Calculated volume per atom and minimum optical phonon frequency of crystals of space group Fd-3m

We calculated the volume per atom and minimum optical phonon frequency of 12 crystals of space group Fd-3m with PET-OMAD-S, using UPET, and collected the results in the table below. The mean atomic mass column is derived from the formula alone and is not part of the computed results.

| crystal | volume per atom (Å³) | mean atomic mass (u) | min. optical phonon at Γ (cm⁻¹) |
|---|---|---|---|
| HfTe2 | 29.375 | 144.6 | 51.9 |
| Ge3Sb4 | 28.094 | 100.7 | -42.2 |
| TiTe2 | 25.929 | 101.0 | 72.8 |
| SnS2 | 22.906 | 60.9 | 58.6 |
| ZrS2 | 22.566 | 51.8 | 57.3 |
| LiIn | 19.470 | 60.9 | 131.5 |
| Nb | 18.246 | 92.9 | 110.4 |
| LiCd | 17.969 | 59.7 | 119.8 |
| LiAl | 15.763 | 17.0 | 270.4 |
| VW | 14.393 | 117.4 | 181.9 |
| LiZn | 13.871 | 36.2 | 147.9 |
| Ni3N4 | 8.730 | 33.2 | 200.0 |

As a rule of thumb for this table, the larger the volume per atom, the lower the minimum optical phonon frequency, although the trend is not strict. The trend does not hold for TiTe2 and ZrS2. The volume per atom is 25.929 Å³ for TiTe2 and 22.566 Å³ for ZrS2, while the minimum optical phonon frequency is 72.8 cm⁻¹ for TiTe2, which is higher than the 57.3 cm⁻¹ of ZrS2. The mean minimum optical phonon frequency is 167.4 cm⁻¹ for the group of 4 crystals that contain lithium, against 86.3 cm⁻¹ outside that group. The minimum optical phonon frequency is highest for LiAl (270.4 cm⁻¹) and lowest for Ge3Sb4 (-42.2 cm⁻¹). Imaginary phonon frequencies are written as negative values here. If the table has any, the structure is unstable in this form.